For 9 crystals of space group P2_1/c, the table gives the Debye temperature, Poisson's ratio and minimum direct gap as PBEsol calculations in VASP yield them.

```
crystal  elastic Debye temperature (K)  Poisson's ratio  minimum direct gap (eV)
RuP4                               624            0.231                     0.77
ZrSnO4                             564            0.314                     2.58
HfGeO4                             561            0.285                     2.61
HfO2                               471            0.280                     4.04
AuP2                               270            0.257                     0.40
HfSe2                              240            0.250                     0.80
PdPtSe4                            229            0.379                     0.48
RbInBr4                            130            0.318                     1.96
RbTlBr4                            105            0.344                     1.11
```

The minimum direct gap and the Debye temperature show no clear relation in this table. HfO2 has the largest minimum direct gap in the table, 4.04 eV, and AuP2 the smallest, 0.40 eV.